Below are the transverse speed of sound, lattice parameter a and shear modulus of 10 crystals of space group Pmmm that contain silicon. The calculations used PBE as implemented in the unnamed plane-wave code.

| crystal | transverse speed of sound (km/s) | a (Å) | shear modulus (GPa) |
|---|---|---|---|
| HfPdWSi | 2.36 | 3.4876 | 70.92 |
| HfWSiC | 2.36 | 3.3423 | 64.22 |
| TiNbSi2 | 3.45 | 3.5841 | 63.59 |
| ZrVSi2 | 3.13 | 3.6313 | 51.84 |
| ZrHfSiGeO8 | 4.03 | 3.0387 | 100.38 |
| NbVSi2 | 3.66 | 3.4188 | 76.61 |
| HfVSi2 | 2.71 | 3.5948 | 56.90 |
| HfWSiGe | 2.46 | 3.4303 | 69.92 |
| TiTaSi2 | 3.07 | 3.5843 | 73.17 |
| ZrTiSi2 | 2.68 | 3.7919 | 35.68 |

Crystals with a larger lattice parameter a mostly have a lower shear modulus. The tendency does not hold for TiTaSi2 and HfWSiC. Although TiTaSi2 has a larger lattice parameter a (3.5843 Å against 3.3423 Å), its shear modulus of 73.17 GPa is higher than the 64.22 GPa of HfWSiC. The 3 crystals that contain titanium have a mean lattice parameter a of 3.6534 Å, the others a mean of 3.4205 Å.